# Computed formation energy, density and mean nearest-neighbour distance across crystals of three elements

Below are 17 crystals of three elements with their formation energy, density and mean nearest-neighbour distance, as calculated using GPAW 26.7.0 with LDA.

```
crystal	formation energy (eV/atom)	density (g/cm³)	mean nearest-neighbour distance (Å)
Os4Si3Ge (R3)	-0.2537	14.2	2.3765
CdPbBi2 (P-4m2)	0.0778	10.8	3.1647
LiGa2Ir (Heusler)	-0.5199	10.6	2.5862
CuPbO2 (P4/mmm)	-0.9251	9.7	2.1030
LaRh3Si2 (P6/mmm)	-1.0303	8.7	2.5479
Al2Cu3Ag3 (Pmm2)	-0.0946	8.6	2.6077
Ni2TeSe (P4mm)	-0.2412	7.8	2.3578
CdSnO3 (R-3)	-1.7429	7.4	2.0646
ScInN2 (R-3m)	-1.1246	6.8	2.2387
LuVO4 (I4_1/amd)	-3.3121	6.6	1.7721
In2PN (P3m1)	-0.0157	5.9	2.2410
Zn2CdSe3 (I-4m2)	-0.6166	5.7	2.4440
CdSiSb2 (P3m1)	0.2079	5.5	2.5943
SrCuP (P6_3/mmc)	-0.8887	5.2	2.5909
Mo3Si5C8 (P3m1)	0.1809	5.0	1.9028
Si4GeSn5 (Imm2)	0.1081	4.9	2.5201
LiScBr4 (Cmmm)	-1.9559	4.1	2.5882
```

Sorting by density does not bring the mean nearest-neighbour distances into any recognisable pattern. The highest density in the table belongs to Os4Si3Ge (14.2 g/cm³), the lowest to LiScBr4 (4.1 g/cm³).